Computed mean nearest-neighbour distance, layer spacing and energy above the bulk of sheets that contain zirconium

PET-OMat-S+D3(BJ) calculations with UPET 0.3.1 were performed for 14 sheets that contain zirconium, and the resulting mean nearest-neighbour distance, layer spacing and energy above the bulk are given in the table.

```
crystal	form	mean nearest-neighbour distance (Å)	layer spacing (Å)	energy above the bulk (J/m²)
ZrNCl	2 layers	2.335	9.19	0.293
Zr2Se3S3	2 layers	2.417	8.96	0.385
ZrGeTe4	2 layers	2.750	7.89	0.550
ZrTe5	2 layers	2.891	7.10	0.353
ZrCl2	3 layers	2.598	6.45	0.329
ZrPI	3 layers	2.697	6.31	0.503
ZrHf3Se8	2 layers	2.671	6.08	0.451
ZrHf2Se6	3 layers	2.670	6.07	0.457
ZrHfSe4	4 layers	2.672	6.05	0.469
ZrSn3S8	2 layers	2.570	5.82	0.345
ZrHf2SeS5	2 layers	2.551	5.82	0.430
ZrSnS4	3 layers	2.557	5.75	0.378
ZrHf3S8	2 layers	2.540	5.74	0.427
ZrS2	5 layers	2.558	5.72	0.440
```

The largest layer spacing is found for ZrNCl (9.19 Å), the smallest for ZrS2 (5.72 Å). For the crystals considered here, mean nearest-neighbour distance and layer spacing vary largely independently of each other.